Table of density of states near the Fermi level and mean nearest-neighbour distance for crystals of space group Pm-3m

For 10 crystals of space group Pm-3m, we calculated the density of states near the Fermi level and mean nearest-neighbour distance with rev-vdW-DF2 in CP2K 2026.2, and the results are listed in the table. The mean atomic mass follows from the formula of each crystal and was not calculated.

```
crystal  mean atomic mass (u)  DOS within 0.2 eV of the Fermi level (states/eV per atom)  mean nearest-neighbour distance (Å)
InNi3N                  60.98                                                        0.4                                2.093
NbO                     54.45                                                        0.4                                2.110
Hf4CN3                  96.00                                                        0.3                                2.270
Ti3InC                  54.09                                                        0.7                                2.292
Hf4C3N                  95.50                                                        0.2                                2.300
Zr4C3N                  51.87                                                        0.2                                2.342
Ta3InC                 133.94                                                        1.4                                2.345
La3InN                 109.11                                                        0.5                                2.788
La3TlC                 126.62                                                        0.7                                2.839
Bi                     208.98                                                        0.6                                3.299
```

- If we sort the table by mean nearest-neighbour distance, Bi comes out on top with 3.299 Å and InNi3N at the bottom with 2.093 Å.
- A higher mean atomic mass usually goes with a larger mean nearest-neighbour distance in this table. This is a tendency, and it has exceptions.
- The tendency does not hold everywhere. Take InNi3N and Zr4C3N: InNi3N has the higher mean atomic mass, 60.98 u against 51.87 u, but its mean nearest-neighbour distance of 2.093 Å is smaller than the 2.342 Å of Zr4C3N.